For 10 crystals that contain silicon, the band gaps were calculated with HSE06@PBE, using GPAW. The results are gathered in the table below. The crystal structures were relaxed beforehand with PBEsol, a different method from the one used for these values. The mean atomic mass in the table is not a result of the calculations. It follows directly from the formula.

| crystal | structure | mean atomic mass (u) | band gap (eV) |
|---|---|---|---|
| Si3GeC4 | Cm | 26 | 3.21 |
| Si2GeN4 | P1 | 26 | 5.24 |
| ZrSiGeO6 | P2 | 32 | 6.36 |
| CdSiO3 | R32 | 38 | 3.44 |
| Si2SnPbO8 | Pm | 43 | 2.37 |
| Y2WSiO8 | I-4 | 43 | 4.73 |
| ZrHf2Si2GeN8 | C2 | 49 | 2.97 |
| SiGeSn4O8 | P3m1 | 50 | 2.14 |
| Cd4SiSnO8 | C2/m | 52 | 1.81 |
| SiSn | P6_3/mmc | 73 | 0.79 |

The band gap of ZrSiGeO6, 6.36 eV, is the largest in the table, while that of SiSn, 0.79 eV, is the smallest. If we compare the band gap with the mean atomic mass, we see a general tendency for a larger band gap to come with a lower mean atomic mass. Y2WSiO8 and Si3GeC4 are one example that goes against this tendency. Y2WSiO8 has the larger band gap (4.73 eV against 3.21 eV), but its mean atomic mass is higher: 43 u against 26 u. The mean band gap is 1.78 eV for the 4 crystals that contain tin, and 4.33 eV for those that do not.